For 8 films that contain tantalum, the minimum direct gap, ionisation energy and electron affinity were calculated with HSE06, using VASP. The values are given in the table below. All calculations were performed on structures previously relaxed with r2SCAN.

| crystal | crystal structure | film | minimum direct gap (eV) | ionisation energy (eV) | electron affinity (eV) |
|---|---|---|---|---|---|
| TaAs(110) | I4_1md | 6.1 Å | 0.18 | 4.2 | 4.056 |
| LiTaO2(11-20) | P6_3/mmc | 4.3 Å | 0.34 | 3.2 | 2.890 |
| TaNbP2(010) | Pc | 9.4 Å | 0.42 | 4.1 | 3.862 |
| Mg2TaN3(010) | C2/m | 9.2 Å | 1.48 | 5.1 | 3.593 |
| TaVO5(010) | P2_1/m | 9.3 Å | 2.64 | 7.4 | 4.776 |
| ScTaO4(010) | P-1 | 5.1 Å | 3.59 | 4.8 | 1.204 |
| TaInO4(010) | P2/c | 11.6 Å | 4.85 | 8.1 | 3.330 |
| LiTaO3(11-20) | R3c | 5.2 Å | 5.44 | 7.4 | 1.944 |

As a rule, the crystals with the higher ionisation energy are also those with the larger minimum direct gap. TaAs(110) and LiTaO2(11-20) run against this tendency. Although TaAs(110) has the higher ionisation energy (4.2 eV, compared with 3.2 eV for LiTaO2(11-20)), its minimum direct gap of 0.18 eV is smaller than the 0.34 eV of LiTaO2(11-20). The 5 crystals that contain oxygen have a mean minimum direct gap of 3.37 eV, the others one of 0.69 eV.